Calculated densities of states near the Fermi level of crystals that contain phosphorus

The data cover 15 crystals that contain phosphorus. Their densities of states near the Fermi level were computed in VASP 6.6.1 at the r2SCAN level. The crystal structures had been relaxed with PBEsol before these calculations. Unlike the other columns, the mean atomic mass is fixed by the formula.

<table>
<tr><th>crystal</th><th>structure</th><th>DOS within 0.2 eV of the Fermi level (states/eV per atom)</th><th>mean atomic mass (u)</th></tr>
<tr><td>Ni2P</td><td>P-62m</td><td>0.554</td><td>49</td></tr>
<tr><td>In2Ni3PBr</td><td>R3m</td><td>0.430</td><td>74</td></tr>
<tr><td>Zr2Hf2PC3</td><td>R-3m</td><td>0.142</td><td>76</td></tr>
<tr><td>GaFe3P</td><td>Pm-3m</td><td>0.471</td><td>54</td></tr>
<tr><td>MnCuP</td><td>P-62m</td><td>0.483</td><td>50</td></tr>
<tr><td>Cs2TiPCl</td><td>P-6m2</td><td>0.501</td><td>76</td></tr>
<tr><td>MnNiP</td><td>P-62m</td><td>0.608</td><td>48</td></tr>
<tr><td>LaRu2P2</td><td>I4/mmm</td><td>0.451</td><td>81</td></tr>
<tr><td>Ba2VPN4</td><td>P4mm</td><td>0.184</td><td>52</td></tr>
<tr><td>ScAl2P3</td><td>P-6m2</td><td>0.138</td><td>32</td></tr>
<tr><td>Mo2AsP</td><td>Pmn2_1</td><td>0.476</td><td>74</td></tr>
<tr><td>LaIrP</td><td>I4_1md</td><td>0.546</td><td>121</td></tr>
<tr><td>In2SbP</td><td>P3m1</td><td>0.026</td><td>96</td></tr>
<tr><td>TaCrP8</td><td>C2</td><td>0.240</td><td>48</td></tr>
<tr><td>In2B2PN3</td><td>Amm2</td><td>0.368</td><td>41</td></tr>
</table>

The density of states near the Fermi level and the mean atomic mass show no clear relation in this table. A mean density of states near the Fermi level of 0.531 states/eV per atom holds for the 3 crystals that contain nickel. The remaining crystals give a mean of 0.336 states/eV per atom.

MnNiP has the highest density of states near the Fermi level, with 0.608 states/eV per atom. In2SbP has the lowest, with 0.026 states/eV per atom. The density of states near the Fermi level is almost equal for Ni2P (0.554 states/eV per atom) and LaIrP (0.546 states/eV per atom). The mean atomic mass is 49 u for Ni2P and 121 u for LaIrP.